## Table of change in volume per atom and density of states near the Fermi level for point defects in crystals that contain tungsten

We consider 18 point defects in crystals that contain tungsten. For each of them, change in volume per atom and density of states near the Fermi level were calculated with r2SCAN, using the unnamed plane-wave code.

| crystal | crystal structure | defect | change in volume (%) | DOS within 0.4 eV of the Fermi level (states/eV per atom) |
|---|---|---|---|---|
| WMo2 | C2/m | 25% Pb | 6.685 | 0.58 |
| Ir3W | P6_3/mmc | Co-doped, cell of 24 atoms | -1.007 | 0.57 |
| ReW6 | C2/m | 4.17% V | -0.636 | 0.55 |
| WGe | P2_13 | 12.5% P | -0.979 | 0.54 |
| W2B | I4/mcm | V-doped, cell of 24 atoms | -0.869 | 0.50 |
| W3Mo2N5 | Cm | Ta-doped, cell of 30 atoms | 0.342 | 0.49 |
| W3Mo2 | Fmmm | 4.76% Nb | 0.294 | 0.49 |
| WN | WC type | 5.56% B | 0.452 | 0.46 |
| HfWO4 | P-1 | 16.7% Nb | 0.374 | 0.44 |
| TiAl2W3C2 | P3m1 | V-doped, cell of 32 atoms | -0.557 | 0.43 |
| Ta2WMoP4 | Amm2 | O-doped, cell of 24 atoms | -1.713 | 0.37 |
| WB2 | P6_3/mmc | 12.5% Ga | 11.268 | 0.36 |
| TaWN2 | Pmm2 | C-doped, cell of 24 atoms | 0.341 | 0.34 |
| CrAl10W | P312 | Ga-doped, cell of 36 atoms | 0.089 | 0.22 |
| RuWO4 | P-42_1m | N-doped, cell of 24 atoms | 0.004 | 0.22 |
| W3Si5Ge | Fmm2 | Al-doped, cell of 27 atoms | 0.552 | 0.16 |
| WSi2 | I4/mmm | Nb-doped, cell of 48 atoms | 1.380 | 0.14 |
| HfWO5 | Pm | F-doped, cell of 28 atoms | -1.744 | 0.05 |

Plotting the density of states near the Fermi level against the change in volume per atom would give a scattered picture. In this table the two show no clear connection. The largest change in volume per atom in the table belongs to WB2 with 12.5% Ga, at 11.268 %. The smallest belongs to F-doped HfWO5, at -1.744 %. For O-doped Ta2WMoP4 and F-doped HfWO5, the change in volume per atom is almost the same, at -1.713 % and -1.744 %. The density of states near the Fermi level is clearly different. It is 0.37 states/eV per atom for O-doped Ta2WMoP4 and 0.05 states/eV per atom for F-doped HfWO5.